**Elastic constant C11, Debye temperature and density calculated for crystals of the CsCl type that contain beryllium**

Calculations with PBEsol, run in Quantum ESPRESSO 7.5, gave the elastic constant C11, Debye temperature and density of 6 crystals of the CsCl type that contain beryllium, which are listed in the table. The mean atomic mass was derived from the formula of each crystal rather than calculated.

```
crystal,C11 (GPa),mean atomic mass (u),elastic Debye temperature (K),density (g/cm³)
TiBe,186.4,28.4,644,3.8
BeAu,220.5,103.0,288,13.6
BePd,264.4,57.7,432,8.7
BeCu,303.3,36.3,544,6.4
BeNi,271.9,33.9,636,6.5
BeRh,406.6,56.0,545,8.9
```

The highest Debye temperature in the table was found for TiBe (644 K), the lowest Debye temperature for BeAu (288 K). Across the table, the Debye temperature was generally lower for crystals whose mean atomic mass was higher. Comparing BeRh with BeCu went against the tendency: the mean atomic mass of BeRh was higher (56.0 u against 36.3 u), yet its Debye temperature was higher (545 K against 544 K).